# Films that contain gallium: minimum direct gap, ionisation energy, surface energy and electron affinity

The table holds calculated minimum direct gap, ionisation energy, surface energy and electron affinity. It covers 11 films that contain gallium. The method is LDA, and the program is VASP 6.6.1.

```
crystal         crystal structure    film  minimum direct gap (eV)  ionisation energy (eV)  surface energy (J/m²)  electron affinity (eV)
GaAuTe2(11-20)               P3m1   8.8 Å                      0.9                   5.227                   0.16                    4.48
GaIn3Te4(100)               I-42m   4.1 Å                      0.5                   4.987                   0.33                    4.68
GaAgO2(11-20)                P3m1   6.2 Å                      0.9                   6.353                   0.36                    5.50
GaAs(10-10)              wurtzite  10.3 Å                      1.0                   5.060                   0.68                    4.10
GaAlAs2(010)                   Cm   9.9 Å                      1.5                   5.475                   0.77                    4.16
Ga2InAs3(010)                Imm2  18.3 Å                      0.6                   5.035                   0.77                    4.47
AlGaPN(11-20)                P3m1   5.2 Å                      1.5                   5.536                   0.92                    4.09
GaInO3(10-10)            P6_3/mmc   8.6 Å                      1.4                   6.412                   1.20                    5.16
LiGaO2(11-20)                R-3m   5.8 Å                      2.5                   6.284                   1.83                    3.75
AlGaO3(11-20)                 R3c   9.7 Å                      2.4                   7.373                   2.08                    5.01
AlGaInN3(001)                P2_1  14.6 Å                      1.7                   6.342                   2.23                    4.63
```

The minimum direct gap ranges from 0.5 eV for GaIn3Te4(100) to 2.5 eV for LiGaO2(11-20). The surface energies mostly follow the minimum direct gaps. A crystal with a larger minimum direct gap usually has a higher surface energy. LiGaO2(11-20) and AlGaInN3(001) run against this tendency. The minimum direct gap of LiGaO2(11-20) is larger, at 2.5 eV against 1.7 eV. Yet its surface energy is lower, at 1.83 J/m² against 2.23 J/m². For the 4 crystals that contain oxygen, the minimum direct gap averages 1.8 eV. For all others it averages 1.1 eV.